The elastic constant C12, Poisson's ratio, elastic constant C11 and Young's modulus of crystals that contain iridium

For 19 crystals that contain iridium, the elastic constant C12, Poisson's ratio, elastic constant C11 and Young's modulus were calculated with SevenNet-0, using SevenNet, and are collected in the table below.

| crystal | C12 (GPa) | Poisson's ratio | C11 (GPa) | Young's modulus (GPa) |
|---|---|---|---|---|
| KInIr (half-Heusler) | 20.96 | 0.2797 | 84 | 55 |
| NiAgIr2 (P4mm) | 72.06 | 0.3534 | 321 | 165 |
| Al2CuIr (P3m1) | 84.04 | 0.3679 | 142 | 93 |
| BaSrIrO4 (I4mm) | 89.64 | 0.3481 | 147 | 99 |
| YIr (CsCl type) | 110.01 | 0.3889 | 155 | 83 |
| LuIr (CsCl type) | 138.28 | 0.4033 | 177 | 88 |
| VIrO3 (R3c) | 193.23 | 0.4017 | 267 | 125 |
| LiIr2Si (Heusler) | 198.53 | 0.3692 | 284 | 178 |
| Al2RhIr (P4/mmm) | 202.20 | 0.4122 | 254 | 115 |
| Co2RhIr (R-3m) | 216.69 | 0.3811 | 385 | 177 |
| TaCo2Ir (P4/mmm) | 232.48 | 0.3769 | 337 | 168 |
| Ir3Ge (I4/mcm) | 234.26 | 0.4150 | 367 | 144 |
| Co3Ni3Ir (R3m) | 237.72 | 0.3660 | 411 | 200 |
| HfTiIr6 (Fm-3m) | 245.29 | 0.3977 | 351 | 172 |
| HfNbIr6 (Fm-3m) | 254.05 | 0.4048 | 381 | 169 |
| HfVIr6 (Fm-3m) | 258.07 | 0.3836 | 363 | 205 |
| NbAlCoIr (P4mm) | 268.20 | 0.4276 | 315 | 125 |
| CuIr (WC type) | 272.72 | 0.3801 | 405 | 189 |
| IrRu6 (P-3m1) | 284.50 | 0.4540 | 318 | 81 |

No crystal in the table has an elastic constant C12 above that of IrRu6, which is 284.50 GPa, and none has one below that of KInIr, which is 20.96 GPa. The elastic constant C11 mostly follows the elastic constant C12: crystals with a higher elastic constant C12 generally show a higher elastic constant C11. An exception can be seen in NbAlCoIr and Co2RhIr. With an elastic constant C12 of 268.20 GPa against 216.69 GPa, NbAlCoIr has the higher elastic constant C12, and still its elastic constant C11 is lower: 315 GPa against 385 GPa for Co2RhIr. A mean elastic constant C12 of 252.47 GPa is found for the 3 crystals that contain hafnium, against 178.47 GPa for the remaining ones.